The table lists the minimum direct gap and electron affinity of 8 films that contain tin, all calculated with PBEsol in PySCF. The calculations used structures previously relaxed with PBE.

```
crystal             crystal structure              film  minimum direct gap (eV)  electron affinity (eV)
TiSnS4(110)                      Imma            10.2 Å                    0.788                     5.4
BaAg2SnSe4(001)                  I222             8.6 Å                    0.866                     4.3
GeSn2Te2Se(11-20)                P3m1             6.5 Å                    0.823                     4.2
SnS(010)                         Pnma             4.0 Å                    1.363                     4.0
SiSn(10-10)                  wurtzite  11.1 Å, H-capped                    0.753                     3.6
Sn2Pb3Se3S2(11-20)               R-3m             4.3 Å                    1.391                     3.4
Si3Sn(11-20)                      R3m   6.1 Å, H-capped                    1.413                     3.3
SnPb2TeS2(11-20)                 P3m1             4.3 Å                    1.426                     3.2
```

Crystals with a larger electron affinity mostly had a smaller minimum direct gap. BaAg2SnSe4(001) and SiSn(10-10) went against this. With an electron affinity of 4.3 eV, BaAg2SnSe4(001) exceeded SiSn(10-10), at 3.6 eV, yet the minimum direct gap of BaAg2SnSe4(001) was 0.866 eV and thus larger than the 0.753 eV of SiSn(10-10). Of the crystals in the table, TiSnS4(110) had the largest electron affinity, at 5.4 eV, and SnPb2TeS2(11-20) the smallest, at 3.2 eV.